### Crystals of space group P-6m2 that contain tin: calculated elastic constant C11, lattice parameter a and maximum zone-centre phonon frequency without LO shift

The table lists the elastic constant C11, lattice parameter a and maximum zone-centre phonon frequency without LO shift of 6 crystals of space group P-6m2 that contain tin. We calculate all values with PBEsol in GPAW.

| crystal | C11 (GPa) | a (Å) | max. phonon at Γ, no LO shift (cm⁻¹) |
|---|---|---|---|
| KSnPBr2 | 37 | 4.3883 | 339.51 |
| CsSn2AsBr2 | 37 | 4.2227 | 157.48 |
| RbSn2AsBr2 | 39 | 4.1936 | 157.76 |
| Ge3Sn | 110 | 4.1690 | 276.43 |
| KSn2AsBr2 | 39 | 4.1670 | 161.65 |
| NaSn2AsBr2 | 44 | 4.0460 | 175.46 |

Ge3Sn and KSn2AsBr2 have nearly the same lattice parameter a (4.1690 Å and 4.1670 Å) but clearly different elastic constant C11 (110 GPa and 39 GPa). The lattice parameter a and the elastic constant C11 run in opposite directions: where the lattice parameter a is larger, the elastic constant C11 is usually lower. Compared with KSn2AsBr2, Ge3Sn has a larger lattice parameter a (4.1690 Å against 4.1670 Å), yet a higher elastic constant C11 (110 GPa against 39 GPa), contrary to the trend.